Comparing Young's modulus, formation energy and volume per atom across crystals that contain palladium

The Young's modulus, formation energy and volume per atom shown below were not measured but calculated, with PET-OMat-S in UPET, for 12 crystals that contain palladium.

```
crystal             Young's modulus (GPa)  formation energy (eV/atom)  volume per atom (Å³)
MnFePd2 (Pmmm)                      251.5                      −0.081                 12.87
Co4Pd (I4/mmm)                      223.6                       0.044                 11.83
MnFeCo3Pd3 (Amm2)                   165.1                      −0.011                 13.18
NiPd (Pmmn)                         149.9                       0.030                 13.20
PdIrGe (Pm)                         118.8                      −0.249                 15.41
CoNi4PdSi12 (Cmmm)                  113.5                      −0.350                 13.64
In2NiPd (C2/m)                      112.3                      −0.328                 19.34
Pd4PtRuBi6 (R-3)                     67.3                      −0.160                 22.87
PdPtTe2S2 (P2/m)                     59.6                      −0.320                 22.88
Pd6Te5Se (R32)                       47.6                      −0.346                 21.50
HgPd2Se3 (P-3m1)                     41.8                      −0.315                 21.98
Ca2CdPd (Amm2)                       41.2                      −0.498                 27.02
```

There is a clear inverse trend between the Young's modulus and the volume per atom. On the whole, the crystals with a higher Young's modulus show a smaller volume per atom. An exception can be found in Pd4PtRuBi6 and Pd6Te5Se. With 67.3 GPa, Pd4PtRuBi6 has a higher Young's modulus than Pd6Te5Se with 47.6 GPa, yet its volume per atom (22.87 Å³) is larger than the volume per atom of Pd6Te5Se (21.50 Å³). Reading down the column, we find that the Young's modulus is highest for MnFePd2, at 251.5 GPa, and lowest for Ca2CdPd, at 41.2 GPa. The mean Young's modulus is 167.4 GPa for the 3 crystals that contain cobalt and 98.9 GPa for the crystals that remain.